Point defects in crystals that contain sulfur compared by density of states near the Fermi level, change in volume per atom and distance to the site's neighbours

Here we have 16 point defects in crystals that contain sulfur. For each one, the density of states near the Fermi level, change in volume per atom and distance to the site's neighbours were calculated with r2SCAN+D3(BJ) in VASP 6.6.1.

```json
[
  {"crystal": "HfNbS4", "crystal structure": "P-3m1", "defect": "6.25% N", "DOS within 0.4 eV of the Fermi level (states/eV per atom)": 0.375, "change in volume (%)": -3.1, "mean distance to neighbours (Å)": 2.04},
  {"crystal": "ReWMo2S8", "crystal structure": "Pmm2", "defect": "12.5% P", "DOS within 0.4 eV of the Fermi level (states/eV per atom)": 0.367, "change in volume (%)": -3.0, "mean distance to neighbours (Å)": 2.41},
  {"crystal": "Pt3Te2Se2S2", "crystal structure": "P3m1", "defect": "As-doped, cell of 36 atoms", "DOS within 0.4 eV of the Fermi level (states/eV per atom)": 0.235, "change in volume (%)": -1.2, "mean distance to neighbours (Å)": 2.52},
  {"crystal": "GaIn2SeS3", "crystal structure": "P3m1", "defect": "Cd-doped, cell of 28 atoms", "DOS within 0.4 eV of the Fermi level (states/eV per atom)": 0.318, "change in volume (%)": -0.9, "mean distance to neighbours (Å)": 2.70},
  {"crystal": "TaWSe2S2", "crystal structure": "P3m1", "defect": "P-doped, cell of 24 atoms", "DOS within 0.4 eV of the Fermi level (states/eV per atom)": 0.411, "change in volume (%)": 0.2, "mean distance to neighbours (Å)": 2.41},
  {"crystal": "TaMo3S8", "crystal structure": "P-6m2", "defect": "Br-doped, cell of 36 atoms", "DOS within 0.4 eV of the Fermi level (states/eV per atom)": 0.306, "change in volume (%)": 0.3, "mean distance to neighbours (Å)": 2.62},
  {"crystal": "ZrTiSeS3", "crystal structure": "P3m1", "defect": "Bi-doped, cell of 24 atoms", "DOS within 0.4 eV of the Fermi level (states/eV per atom)": 0.395, "change in volume (%)": 0.5, "mean distance to neighbours (Å)": 3.08},
  {"crystal": "NbMoSe3S", "crystal structure": "P3m1", "defect": "As-doped, cell of 24 atoms", "DOS within 0.4 eV of the Fermi level (states/eV per atom)": 0.341, "change in volume (%)": 0.8, "mean distance to neighbours (Å)": 2.54},
  {"crystal": "TaWSeS3", "crystal structure": "P3m1", "defect": "Te-doped, cell of 36 atoms", "DOS within 0.4 eV of the Fermi level (states/eV per atom)": 0.327, "change in volume (%)": 0.9, "mean distance to neighbours (Å)": 2.71},
  {"crystal": "Pt3TeSe4S", "crystal structure": "Cm", "defect": "Bi-doped, cell of 27 atoms", "DOS within 0.4 eV of the Fermi level (states/eV per atom)": 0.215, "change in volume (%)": 1.1, "mean distance to neighbours (Å)": 2.75},
  {"crystal": "NbSn2Se3S3", "crystal structure": "P3m1", "defect": "Te-doped, cell of 36 atoms", "DOS within 0.4 eV of the Fermi level (states/eV per atom)": 0.237, "change in volume (%)": 1.1, "mean distance to neighbours (Å)": 2.82},
  {"crystal": "NbW2MoS8", "crystal structure": "P-6m2", "defect": "3.12% Sb", "DOS within 0.4 eV of the Fermi level (states/eV per atom)": 0.158, "change in volume (%)": 1.2, "mean distance to neighbours (Å)": 2.92},
  {"crystal": "NbMo3Se4S4", "crystal structure": "Pm", "defect": "12.5% Sb", "DOS within 0.4 eV of the Fermi level (states/eV per atom)": 0.253, "change in volume (%)": 1.4, "mean distance to neighbours (Å)": 2.86},
  {"crystal": "NbMoSe2S2", "crystal structure": "P3m1", "defect": "I-doped, cell of 24 atoms", "DOS within 0.4 eV of the Fermi level (states/eV per atom)": 0.275, "change in volume (%)": 2.2, "mean distance to neighbours (Å)": 2.82},
  {"crystal": "NbW3SeS7", "crystal structure": "P3m1", "defect": "14.3% Sb", "DOS within 0.4 eV of the Fermi level (states/eV per atom)": 0.344, "change in volume (%)": 2.9, "mean distance to neighbours (Å)": 2.89},
  {"crystal": "TaWS4", "crystal structure": "P-6m2", "defect": "25% Sb", "DOS within 0.4 eV of the Fermi level (states/eV per atom)": 0.624, "change in volume (%)": 5.9, "mean distance to neighbours (Å)": 2.89}
]
```

In the table, Bi-doped ZrTiSeS3 has the largest distance to the site's neighbours. That value is 3.08 Å. At the other end sits HfNbS4 with 6.25% N, with 2.04 Å. Put the distance to the site's neighbours next to the change in volume per atom. Where the distance to the site's neighbours is larger, the change in volume per atom is mostly larger as well. Compare Bi-doped ZrTiSeS3 with I-doped NbMoSe2S2. The distance to the site's neighbours is 3.08 Å for Bi-doped ZrTiSeS3 and 2.82 Å for I-doped NbMoSe2S2. The change in volume per atom is 0.5 % for Bi-doped ZrTiSeS3 and 2.2 % for I-doped NbMoSe2S2. So here the trend breaks, since the change in volume per atom of Bi-doped ZrTiSeS3 is smaller. The distance to the site's neighbours of NbMo3Se4S4 with 12.5% Sb is 2.86 Å. That of TaWS4 with 25% Sb is 2.89 Å, nearly the same. But their change in volume per atom values, 1.4 % and 5.9 %, are clearly apart.